I calculated the lattice parameter a and band gap of 8 crystals of space group P3m1 with PBE+SOC, running the unnamed code, and set out the values in the table below.

```
crystal    a (Å)  band gap (eV)
Zn2SeS    3.9455            1.3
GeSn3C2   3.8144            0.0
NaAuCl2   4.4080            0.0
GePb3C2   3.9729            0.0
Al2GaSb3  4.4012            0.2
NaCuCl2   4.0500            0.9
Si3GeC2   3.2061            0.0
Cd2SeS    4.2856            0.6
```

I have looked for a pattern linking lattice parameter a and band gap in these data and found none that is clear. The lattice parameter a hardly distinguishes Zn2SeS from GePb3C2, being 3.9455 Å and 3.9729 Å respectively. Their band gap does: 1.3 eV for Zn2SeS, 0.0 eV for GePb3C2. I have separated the 3 crystals that contain germanium from the rest. Their mean band gap is 0.0 eV, against 0.6 eV for the others.